### Calculated electron affinity and minimum direct gap for films with (11-20) faces that contain sulfur

This entry collects the electron affinity and minimum direct gap of 9 films with (11-20) faces that contain sulfur. All values come from PBE calculations run in Quantum ESPRESSO 7.5.

| crystal | crystal structure | film | electron affinity (eV) | minimum direct gap (eV) |
|---|---|---|---|---|
| NaBiSeS(11-20) | R3m | 4.1 Å | 2.8 | 2.4 |
| Zn4CdTeS4(11-20) | R3m | 4.0 Å | 3.4 | 2.5 |
| MgZn4S5(11-20) | R3m | 7.8 Å | 3.5 | 2.7 |
| MgHgS2(11-20) | R3m | 4.1 Å | 3.7 | 2.6 |
| MgZn4Se4S(11-20) | R3m | 6.1 Å | 3.7 | 2.1 |
| Cd5Se4S(11-20) | R3m | 4.3 Å | 3.9 | 1.9 |
| Cd5Te2Se2S(11-20) | R3m | 6.7 Å | 4.1 | 1.4 |
| Cd2SeS(11-20) | – | 8 Å, Se at the surface | 4.2 | 1.8 |
| MgHg4S5(11-20) | R3m | 4.2 Å | 4.3 | 1.5 |

As a rule, though with exceptions, a crystal whose minimum direct gap is larger has a smaller electron affinity. Compare MgZn4S5(11-20) with NaBiSeS(11-20). The former has the larger minimum direct gap, 2.7 eV against 2.4 eV, but its electron affinity is larger, 3.5 eV against 2.8 eV. No crystal here exceeds MgZn4S5(11-20) in minimum direct gap, and none falls below Cd5Te2Se2S(11-20), whose value of 1.4 eV compares with 2.7 eV for MgZn4S5(11-20). The 3 crystals that contain zinc have a mean minimum direct gap of 2.4 eV, while the remaining ones average 1.9 eV.